Calculations with MACE-MPA-0 in MACE supply the Young's modulus and maximum zone-centre phonon frequency without LO shift of 17 crystals that contain aluminium, which the following table sets side by side.

| crystal | Young's modulus (GPa) | max. phonon at Γ, no LO shift (cm⁻¹) |
|---|---|---|
| AlGa2In3As6 (Cm) | 63.89 | 323 |
| Al3InPd2 (Fmm2) | 88.32 | 265 |
| AlCuO2 (R3m) | 89.57 | 782 |
| Al5As4P (I-4) | 98.64 | 382 |
| Al2CoAg (P3m1) | 99.38 | 292 |
| Al2Ga3InP6 (Cm) | 104.73 | 428 |
| AlIn3O6 (Cm) | 117.62 | 671 |
| Nb2Al3Co3 (P-4m2) | 121.82 | 371 |
| AlGa2Au3O6 (C2/m) | 142.48 | 563 |
| Al2CuPt (P2/m) | 144.51 | 307 |
| TiAlCo6 (P4/mmm) | 149.86 | 322 |
| Al2GaPt2 (P3m1) | 160.31 | 309 |
| Al2Ni2Cu3Pt3 (Pm) | 162.76 | 429 |
| TiAlIr4 (F-43m) | 163.24 | 285 |
| AlCoCuRu (F-43m) | 182.55 | 296 |
| YAlCo3Si (P6_3/mmc) | 190.97 | 437 |
| Hf2Al3Rh (R-3m) | 199.74 | 384 |

- The maximum zone-centre phonon frequency without LO shift ranges from 265 cm⁻¹ for Al3InPd2 up to 782 cm⁻¹ for AlCuO2.
- Knowing the maximum zone-centre phonon frequency without LO shift of a crystal here tells us little about its Young's modulus.
- AlGa2In3As6 and TiAlCo6 have nearly the same maximum zone-centre phonon frequency without LO shift, 323 cm⁻¹ and 322 cm⁻¹, but clearly different Young's moduli, 63.89 GPa and 149.86 GPa.